On the mean nearest-neighbour distance, transverse speed of sound, shear modulus and density of crystals that contain bismuth

The following table holds calculated mean nearest-neighbour distance, transverse speed of sound, shear modulus and density for 14 crystals that contain bismuth. The calculations used PET-OMat-S and were run in UPET.

```
crystal,structure,mean nearest-neighbour distance (Å),transverse speed of sound (km/s),shear modulus (GPa),density (g/cm³)
In2Pd2Bi,P3m1,2.804,1.4,19.17,9.660
SrMnBiAs,I4/mmm,2.929,1.8,20.95,6.537
In2Ni3Bi2,C2/m,2.638,1.8,33.09,9.776
GaNiIrBi,Pmn2_1,2.550,1.8,40.89,12.003
GaRu2Bi,P2_1,2.601,1.9,40.52,11.687
NbVBi2O8,I-4m2,1.911,2.3,33.06,6.150
K2BiSbS4,C2/m,2.915,2.4,22.89,4.098
Al4BiSb3,Cm,2.709,2.4,25.57,4.559
LaMnBiO,P4/nmm,2.685,2.4,41.00,7.259
Al5BiSb4,R3m,2.704,2.5,27.00,4.474
AlRuBi2O6,R-3,2.042,2.6,60.38,8.940
Pt2BiP3,P2_1,2.375,2.6,71.08,10.441
Ca6PbBiN2,Fm-3m,2.664,2.9,41.23,4.770
Sc3BBi,Pm-3m,2.540,3.3,62.31,5.705
```

- With 71.08 GPa, Pt2BiP3 has the highest shear modulus of all, while the shear modulus of In2Pd2Bi, 19.17 GPa, is the lowest in the table.
- On the whole, a higher shear modulus goes with a smaller mean nearest-neighbour distance.
- Ca6PbBiN2 and NbVBi2O8 depart from this pattern. The shear modulus is higher for Ca6PbBiN2 (41.23 GPa) than for NbVBi2O8 (33.06 GPa), yet the mean nearest-neighbour distance of Ca6PbBiN2, at 2.664 Å, is larger than the 1.911 Å found for NbVBi2O8.